# Computed maximum atomic spin moment and gap between filled and empty levels for point defects in crystals that contain boron

The table lists the maximum atomic spin moment and gap between filled and empty levels of 9 point defects in crystals that contain boron, calculated with PBE in VASP. The crystal structures had been relaxed with PBEsol before these calculations.

\begin{tabular}{lrrrr}
\hline
crystal & crystal structure & defect & max. spin moment of an atom (μB) & gap between filled and empty levels (eV) \\
\hline
BN & – & B vacancy, sheet, cell of 31 atoms & 0.5 & 0.15 \\
BC2N & P222\_1 & N interstitial, −0.8\% biaxial strain in the (010) plane, cell of 65 atoms & 0.4 & 1.05 \\
CsBC7 & Amm2 & B vacancy, cell of 35 atoms & 0.3 & 0.57 \\
B3PC6N2 & P1 & O-doped, cell of 48 atoms & 0.3 & 0.31 \\
ScAlB2N4 & Pm & Al vacancy, cell of 31 atoms & 0.2 & 0.00 \\
Al2B3N5 & C2 & N vacancy (site 2 of 3), cell of 29 atoms & 0.2 & 0.35 \\
BaAl2B2O7 & R32 & Ba vacancy, cell of 47 atoms & 0.1 & 0.00 \\
GaBSbAs & R3m & Sb vacancy, cell of 27 atoms & 0.1 & 0.00 \\
RbBF4 & Cmcm & Rb vacancy, cell of 35 atoms & 0.1 & 0.00 \\
\hline
\end{tabular}

For the 3 entries that contain carbon, the mean gap between filled and empty levels came to 0.64 eV. For the others it came to 0.08 eV. The maximum atomic spin moment mostly rose with the gap between filled and empty levels across the table. The B vacancy in CsBC7 (gap between filled and empty levels 0.57 eV, maximum atomic spin moment 0.3 μB) and the B vacancy in BN (gap between filled and empty levels 0.15 eV, maximum atomic spin moment 0.5 μB) did not fit: the crystal with the larger gap between filled and empty levels had the smaller maximum atomic spin moment.